The table below lists the density of states near the Fermi level and Fermi velocity of 15 crystals that contain vanadium, calculated with PW91 in FLEUR MaX-R8.1. The calculations were performed on structures that had been relaxed with PBEsol beforehand.

| crystal | structure | DOS within 0.2 eV of the Fermi level (states/eV per atom) | mean Fermi velocity (×10⁵ m/s) |
|---|---|---|---|
| VFe | CsCl type | 1.3 | 2.8 |
| VNi2Sn | Heusler | 1.2 | 2.0 |
| ScZrTaV | Pmm2 | 1.1 | 3.2 |
| VPd3 | I4/mmm | 0.8 | 3.0 |
| V2ZnAl | P4/mmm | 0.7 | 2.8 |
| VWC2 | Pmm2 | 0.7 | 3.0 |
| TiVSiGe | Pm | 0.7 | 3.4 |
| TaVH | Cm | 0.6 | 4.5 |
| VZn2Au | P4/mmm | 0.6 | 4.1 |
| VC | rock salt | 0.6 | 4.7 |
| NbVCN | P3m1 | 0.5 | 3.6 |
| ZrVC2 | R-3m | 0.4 | 4.0 |
| VB2 | P6/mmm | 0.4 | 5.0 |
| ZrVB2 | P4/mmm | 0.4 | 6.2 |
| VAlC2 | R-3m | 0.3 | 5.2 |

Among the crystals in the table, ZrVB2 has the highest Fermi velocity, at 6.2 ×10⁵ m/s, and VNi2Sn has the lowest Fermi velocity, at 2.0 ×10⁵ m/s. Crystals with a higher density of states near the Fermi level tend to have a lower Fermi velocity, although the trend is not without exceptions.

One departure from the trend concerns ScZrTaV and V2ZnAl. With 1.1 states/eV per atom against 0.7 states/eV per atom, ScZrTaV has the higher density of states near the Fermi level, but its Fermi velocity (3.2 ×10⁵ m/s) is higher than that of V2ZnAl (2.8 ×10⁵ m/s). VC and ZrVC2 likewise do not follow the tendency. VC shows the higher density of states near the Fermi level, 0.6 states/eV per atom compared with 0.4 states/eV per atom for ZrVC2, but its Fermi velocity, 4.7 ×10⁵ m/s, is higher than the 4.0 ×10⁵ m/s of ZrVC2.